Point defects in crystals that contain sulfur and their maximum shift of a host atom and defect formation energy

So far, 13 point defects in crystals that contain sulfur have been calculated with SevenNet-0 in SevenNet, and their maximum shift of a host atom and defect formation energy are listed in the table.

| crystal | crystal structure | defect | max. shift of a host atom (Å) | defect formation energy (eV) |
|---|---|---|---|---|
| Zr3HfS8 | P1 | F interstitial, cell of 25 atoms | 1.28 | -2.373 |
| ZnS | P6_3mc | F interstitial, +2.4% biaxial strain in the (0001) plane, cell of 33 atoms | 0.15 | -1.593 |
| PdPtTeS | Pmm2 | Pd-on-Pt antisite, cell of 32 atoms | 0.13 | -0.220 |
| Ge2Se3S | – | Se vacancy (site 3 of 3), sheet, cell of 35 atoms | 0.32 | 0.002 |
| Hg2TeS | P-4m2 | Te-on-Hg antisite, −0.5% biaxial strain in the (001) plane, cell of 32 atoms | 0.46 | 0.318 |
| BiSbTe2S | – | Sb-on-Te antisite (next to 1 Bi and 2 Sb), sheet, cell of 20 atoms | 0.18 | 0.832 |
| AgGaS2 | I-42d | Ag interstitial, cell of 33 atoms | 1.52 | 1.242 |
| Mg2SeS | R3m | H interstitial, cell of 33 atoms | 0.15 | 1.544 |
| CoSbS | Pmn2_1 | Sb-on-Co antisite, cell of 24 atoms | 0.46 | 1.591 |
| Zn5Se4S | R3m | Zn interstitial, cell of 31 atoms | 0.25 | 1.774 |
| Cd5HgSe5S | R3 | Se vacancy (site 3 of 3), cell of 23 atoms | 1.47 | 2.116 |
| InCuSeS | Pmm2 | In vacancy, cell of 31 atoms | 0.28 | 2.212 |
| MoS2 | – | Mo-on-S antisite, sheet, cell of 36 atoms | 0.19 | 6.362 |

Ranked by defect formation energy, the Mo-on-S antisite in MoS2 stands at the top with 6.362 eV and the F interstitial in Zr3HfS8 at the bottom with -2.373 eV. As far as this table goes, knowing the maximum shift of a host atom says little about the defect formation energy. Each defect is neutral, and its energy is for atoms exchanged with the pure elements.